# Crystals of space group P3m1 and their density of states near the Fermi level, formation energy and lattice parameter a

For this table we took 10 crystals of space group P3m1 and ran PBE+D3(BJ) calculations in GPAW 26.7.0 to get their density of states near the Fermi level, formation energy and lattice parameter a. We did not compute the mean atomic mass. We just read it off the chemical formula.

| crystal | DOS within 0.2 eV of the Fermi level (states/eV per atom) | formation energy (eV/atom) | a (Å) | mean atomic mass (u) |
|---|---|---|---|---|
| Nb2SeO3 | 1.008 | −1.8154 | 3.06 | 52 |
| Re2SeS3 | 0.765 | −0.3336 | 3.13 | 91 |
| NbSeS | 0.564 | −1.0149 | 3.37 | 68 |
| TaMoTe2Se2 | 0.542 | −0.4986 | 3.45 | 115 |
| ReWTe2Se2 | 0.515 | −0.1148 | 3.36 | 131 |
| ZrWTeSe3 | 0.504 | −0.6846 | 3.43 | 107 |
| HfTaVSe6 | 0.455 | −0.9001 | 3.52 | 98 |
| Pt3Te2Se4 | 0.340 | −0.3694 | 3.87 | 128 |
| SnTeS | 0.319 | −0.2550 | 3.86 | 93 |
| Zr2VSe3S3 | 0.256 | −1.2635 | 3.57 | 63 |

For lattice parameter a, the range ran from 3.06 Å for Nb2SeO3 up to 3.87 Å for Pt3Te2Se4. Crystals whose density of states near the Fermi level was higher usually had a lattice parameter a that was smaller, with some exceptions. One exception was Pt3Te2Se4 against Zr2VSe3S3. Pt3Te2Se4 had the higher density of states near the Fermi level (0.340 states/eV per atom against 0.256 states/eV per atom), yet its lattice parameter a was larger, 3.87 Å against 3.57 Å. Among the 5 crystals that contain tellurium, the average lattice parameter a was 3.59 Å, against 3.33 Å among all the others.